Calculations with r2SCAN in VASP 6.6.1 give the outward shift of the neighbours, maximum gap near the Fermi level and maximum shift of a host atom of the 9 point defects in crystals that contain indium listed in the table below.

```
crystal     crystal structure                                                defect  mean outward shift of neighbours (Å)  max. gap near the Fermi level (eV)  max. shift of a host atom (Å)
Al2InB5N8               I-4m2                   In-on-Al antisite, cell of 32 atoms                                 0.168                                 3.2                            0.2
AlInO3                    R3c                   In-on-Al antisite, cell of 40 atoms                                 0.162                                 3.1                            0.2
GaInO3                    R32                   In-on-Ga antisite, cell of 40 atoms                                 0.117                                 2.4                            0.2
Sc2Al2InN5               R-3m                          Al vacancy, cell of 39 atoms                                 0.125                                 1.9                            0.1
InAlN2                   P3m1                   In-on-Al antisite, cell of 36 atoms                                 0.210                                 1.3                            0.2
ScAl2InN4                P3m1   N vacancy (next to 3 Al and 1 Sc), cell of 31 atoms                                 0.017                                 1.2                            0.1
Al2GaIn3N6                 Cm            In vacancy (site 3 of 3), cell of 23 atoms                                 0.122                                 0.4                            0.2
GaIn2AsP2                P3m1   In vacancy (next to 3 As and 1 P), cell of 23 atoms                                -0.291                                 0.4                            0.4
Al2InSbAs2               Imm2  As vacancy (next to 2 Al and 2 In), cell of 29 atoms                                -0.370                                 0.3                            0.9
```

- The maximum gap near the Fermi level spans a range from 0.3 eV for the As vacancy in Al2InSbAs2 up to 3.2 eV for the In-on-Al antisite in Al2InB5N8.
- Crystals with a larger maximum gap near the Fermi level tend to have a larger outward shift of the neighbours as well, though the rule is not without exceptions.
- One departure from the rule is found in the In-on-Al antisite in AlInO3, whose maximum gap near the Fermi level of 3.1 eV is larger than the 1.3 eV of the In-on-Al antisite in InAlN2, while its outward shift of the neighbours of 0.162 Å is smaller than the 0.210 Å of the In-on-Al antisite in InAlN2.